Band gap, lattice parameter a and density of crystals of space group P-62m that contain lithium

Listed here are 6 crystals of space group P-62m that contain lithium with their band gap, lattice parameter a and density. The values come from calculations with LDA, run in GPAW 26.7.0. The column of mean atomic masses is taken from the formulas and not from the calculations.

| crystal | band gap (eV) | mean atomic mass (u) | a (Å) | density (g/cm³) |
|---|---|---|---|---|
| LiMg2 | 0.000 | 18.5 | 5.351 | 1.5 |
| CaLiP | 1.203 | 26.0 | 6.828 | 2.4 |
| BaLiP | 0.590 | 58.4 | 7.499 | 4.0 |
| SrLiP | 1.150 | 41.8 | 7.168 | 3.3 |
| LiGaNi | 0.000 | 45.1 | 6.943 | 6.3 |
| NaLi5 | 0.000 | 9.6 | 5.408 | 0.7 |

In this set the lattice parameter a is largest for BaLiP (7.499 Å) and smallest for LiMg2 (5.351 Å). A higher mean atomic mass goes, on the whole, with a larger lattice parameter a. Compared with NaLi5, LiMg2 has a higher mean atomic mass, 18.5 u against 9.6 u. Even so, its lattice parameter a of 5.351 Å is smaller than that of NaLi5, 5.408 Å. Down one group of the periodic table, with only one element changed, the lattice parameter a rises at each step: CaLiP 6.828 Å, SrLiP 7.168 Å, BaLiP 7.499 Å. The 3 crystals that contain phosphorus have a mean lattice parameter a of 7.165 Å. The others average 5.901 Å.

Band gaps calculated with LDA are usually smaller than measured ones.